Point defects in crystals that contain silicon: change in volume per atom and distance to the site's neighbours

Calculated with r2SCAN in the unnamed plane-wave code, the change in volume per atom and distance to the site's neighbours of 13 point defects in crystals that contain silicon are listed here.

\begin{tabular}{lrrrr}
\hline
crystal & crystal structure & defect & change in volume (\%) & mean distance to neighbours (Å) \\
\hline
BaSi2 & CdI2 type & 16.7\% Sc & -4.98 & 3.0572 \\
Si2Ge3Sn5 & R3m & 20\% Al & -4.42 & 2.5532 \\
Si4Ge3 & R3m & 12.5\% P & -1.05 & 2.3276 \\
Si14GeC & P-42m & P-doped, cell of 32 atoms & -0.54 & 1.9848 \\
Si9Ge5 & R3m & P-doped, cell of 42 atoms & -0.54 & 2.3865 \\
SiGe & R3m & Ga-doped, +0.5\% biaxial strain in the (0001) plane, cell of 32 atoms & 0.15 & 2.4055 \\
SiGe13 & R3m & 7.69\% Ga & 0.22 & 2.4644 \\
SiGe6 & R-3m & Al-doped, cell of 42 atoms & 0.22 & 2.4517 \\
NiSi2 & fluorite & Pt-doped, cell of 48 atoms & 0.31 & 2.5732 \\
SiGeSn2O8 & Cmm2 & In-doped, cell of 48 atoms & 0.60 & 2.1116 \\
CoNi3Si8 & Cmmm & 6.25\% Ge & 1.11 & 2.5523 \\
MoSiC2 & R3m & Ga-doped, cell of 28 atoms & 1.42 & 2.0660 \\
Ni3PdSi4 & Pm & 16.7\% Zn & 3.62 & 2.6126 \\
\hline
\end{tabular}

Across these crystals, change in volume per atom and distance to the site's neighbours appear unrelated.